# Calculated defect formation energy and outward shift of the neighbours of point defects in crystals that contain germanium

This table contains defect formation energy and outward shift of the neighbours of 16 point defects in crystals that contain germanium, computed at the SevenNet-0 level with SevenNet 0.13.0.

| crystal | crystal structure | defect | defect formation energy (eV) | mean outward shift of neighbours (Å) |
|---|---|---|---|---|
| SiGe7 | P-42m | Ge vacancy (site 1 of 3), −1.5% biaxial strain in the (001) plane, cell of 31 atoms | 1.23 | -0.34 |
| Si4GeSn3 | Cm | Si vacancy (site 2 of 3), cell of 31 atoms | 0.96 | -0.24 |
| Si3Ge4 | R3m | Si vacancy (site 2 of 6), cell of 41 atoms | 1.52 | -0.23 |
| Hf4Ni4Si3Ge | P-43m | Ni-on-Hf antisite (site 1 of 2), cell of 24 atoms | 2.66 | -0.11 |
| Si3Ge2SnN8 | Pm | Si-on-Ge antisite (site 1 of 2), cell of 42 atoms | -2.42 | -0.10 |
| SiGe3O8 | Immm | O vacancy (site 3 of 3), cell of 35 atoms | 4.74 | -0.05 |
| SiGe | Imm2 | Si-on-Ge antisite (next to 3 Ge and 1 Si), cell of 32 atoms | 0.01 | -0.04 |
| GeBi2Te4 | – | Bi vacancy (site 2 of 2), sheet, cell of 27 atoms | 1.05 | -0.02 |
| GeO2 | P4_2/mnm | O vacancy, cell of 23 atoms | 4.73 | 0.00 |
| Hf4Si2GeSnO16 | P-4m2 | Sn-on-Hf antisite (site 3 of 3), cell of 24 atoms | 6.54 | 0.01 |
| Ti4Si5Ge3 | C2 | Ti-on-Ge antisite (site 3 of 3), cell of 36 atoms | -0.54 | 0.03 |
| MgGeO3 | Cm | O vacancy (site 3 of 6), cell of 29 atoms | 3.67 | 0.03 |
| Si3GeO8 | P2/m | Si vacancy (site 1 of 2), cell of 47 atoms | 14.90 | 0.11 |
| SiGe2Sn | P-4m2 | Sn-on-Ge antisite, cell of 32 atoms | 0.34 | 0.14 |
| SiGe4Sn3 | Cm | Sn-on-Si antisite, −0.5% biaxial strain in the (11-20) plane, cell of 32 atoms | -0.07 | 0.17 |
| Y2SiGeO7 | Cm | Y vacancy, cell of 32 atoms | 14.05 | 0.40 |

Across the table, the outward shift of the neighbours shows no clear dependence on the defect formation energy. The outward shift of the neighbours is largest for the Y vacancy in Y2SiGeO7 and smallest for the Ge vacancy in SiGe7, with values of 0.40 Å and -0.34 Å respectively. Neutral defects are assumed throughout, with energies for atoms exchanged with the pure elements.